Computed mean nearest-neighbour distance, maximum zone-centre phonon frequency without LO shift and minimum optical phonon frequency of crystals that contain lead

Calculated mean nearest-neighbour distance, maximum zone-centre phonon frequency without LO shift and minimum optical phonon frequency are given here for 17 crystals that contain lead. The method is MACE-MPA-0, and the program is MACE. Unlike the other columns, the mean atomic mass follows directly from the formula.

| crystal | mean nearest-neighbour distance (Å) | max. phonon at Γ, no LO shift (cm⁻¹) | min. optical phonon at Γ (cm⁻¹) | mean atomic mass (u) |
|---|---|---|---|---|
| TiAg2PbO4 (I-4m2) | 2.1506 | 555.12 | −301.83 | 66.85 |
| Hf2Pb3O7 (I4/mmm) | 2.2039 | 687.83 | −90.71 | 90.88 |
| CaZrTiPbO6 (P4mm) | 2.0631 | 850.66 | 23.07 | 48.24 |
| K2MgPbO4 (F-43m) | 2.4042 | 780.18 | −167.22 | 46.71 |
| CdPb6Se7 (R-3m) | 3.0637 | 174.67 | 21.42 | 136.31 |
| Mg3PbTe2Se2 (Cm) | 2.7064 | 260.43 | 25.69 | 86.66 |
| Si4Ge4PbC (R3m) | 2.3192 | 426.13 | 18.99 | 62.21 |
| ZrHfPb2O6 (Fm-3m) | 2.2548 | 799.71 | −167.50 | 78.01 |
| Ti12TlSnPb2 (P-6m2) | 2.9106 | 190.69 | 59.33 | 81.99 |
| Zr3SnPb2O9 (P4/mmm) | 2.2709 | 746.18 | −165.38 | 63.38 |
| Si4Ge2Pb3C5 (Cm) | 2.0855 | 736.91 | −27.53 | 67.09 |
| SrCaPb2Se6 (I-42m) | 2.7659 | 262.22 | −105.05 | 101.59 |
| V4ZnPbC2 (P-6m2) | 2.2439 | 546.21 | 56.33 | 62.55 |
| Si2Pb (I-4m2) | 2.5502 | 373.30 | 48.92 | 87.79 |
| MgZnPb2Sb4 (I-4) | 2.7405 | 263.48 | 34.43 | 123.89 |
| Pb8Sb4H2O (I4/mmm) | 2.6524 | 817.13 | −133.45 | 144.18 |
| Sr2HfPbO6 (C2/m) | 2.1786 | 708.07 | 69.72 | 65.69 |

The maximum zone-centre phonon frequency without LO shift is highest for CaZrTiPbO6 (850.66 cm⁻¹). It is lowest for CdPb6Se7 (174.67 cm⁻¹). The maximum zone-centre phonon frequency without LO shift and the mean nearest-neighbour distance tend to move in opposite directions in this table.

Compare Pb8Sb4H2O with TiAg2PbO4. The maximum zone-centre phonon frequency without LO shift of Pb8Sb4H2O is higher: 817.13 cm⁻¹ against 555.12 cm⁻¹. The mean nearest-neighbour distance of Pb8Sb4H2O is larger: 2.6524 Å against 2.1506 Å. In the table, 8 crystals contain oxygen. Their mean maximum zone-centre phonon frequency without LO shift is 743.11 cm⁻¹, against 359.34 cm⁻¹ for the rest. Imaginary phonon frequencies are listed here as negative numbers. Where one appears, the structure is not stable in this form.